# Data: Poisson's ratio, volume per atom and longitudinal speed of sound of crystals of space group P-4m2

The following 11 crystals of space group P-4m2 are listed with their Poisson's ratio, volume per atom and longitudinal speed of sound, as calculated in SevenNet with SevenNet-l3i5. Mean atomic masses are taken from the formulas, not from the calculations.

```
crystal	Poisson's ratio	volume per atom (Å³)	mean atomic mass (u)	longitudinal speed of sound (km/s)
In2SbAs	0.327	33.02	106.58	3.42
In2SbP	0.302	31.36	95.59	3.75
Al2SbP	0.293	25.39	51.67	5.48
Ga2SbP	0.277	24.94	73.05	4.49
Al4AsP3	0.296	21.40	34.47	7.10
Li2VSe2	0.317	21.06	44.55	3.68
Li3Mg2In2Ni	0.320	17.47	44.72	3.88
Si2GeC	0.315	15.49	35.20	6.69
Zn5CuO6	0.390	12.30	40.54	5.60
TiAlN2	0.349	11.51	25.72	8.91
Hf3Ti5N8	0.286	10.50	55.43	7.06
```

- Longitudinal speed of sound ranges from 3.42 km/s for In2SbAs to 8.91 km/s for TiAlN2.
- The table shows a tendency toward a lower mean atomic mass in crystals with a higher longitudinal speed of sound.
- Ga2SbP and Li2VSe2 depart from this. The longitudinal speed of sound of Ga2SbP is higher (4.49 km/s against 3.68 km/s), but its mean atomic mass is higher (73.05 u against 44.55 u).
- Mean longitudinal speed of sound: 3.68 km/s for the 3 crystals that contain indium, 6.13 km/s for the rest.